Computed minimum direct gap and mean nearest-neighbour distance for films with (001) faces that contain nitrogen

The table lists the minimum direct gap and mean nearest-neighbour distance of 7 films with (001) faces that contain nitrogen, calculated with LDA in CP2K 2026.2.

\begin{tabular}{lrrrr}
\hline
crystal & crystal structure & film & minimum direct gap (eV) & mean nearest-neighbour distance (Å) \\
\hline
YN(001) & – & 7 Å, Y at the surface & 0.159 & 2.32 \\
ScInN2(001) & I4\_1/amd & 9.1 Å & 0.849 & 2.19 \\
Sc2InN3(001) & Immm & 9.6 Å & 0.665 & 2.12 \\
Al3In2N5(001) & – & 10 Å, In at the surface & 1.486 & 2.01 \\
Sc2Al3N5(001) & – & 10 Å, Sc at the surface & 0.298 & 2.00 \\
AlN(001) & – & 10 Å, Al at the surface & 3.630 & 1.98 \\
AlGaInN3(001) & P2\_1 & 9.8 Å & 1.692 & 1.89 \\
\hline
\end{tabular}

- In most cases, the larger the mean nearest-neighbour distance, the smaller the minimum direct gap.
- ScInN2(001) runs against this trend: its mean nearest-neighbour distance is larger than that of Sc2Al3N5(001) (2.19 Å against 2.00 Å), yet its minimum direct gap is larger (0.849 eV against 0.298 eV).
- For the 4 crystals that contain aluminium, the mean minimum direct gap comes to 1.776 eV. The other crystals average 0.558 eV.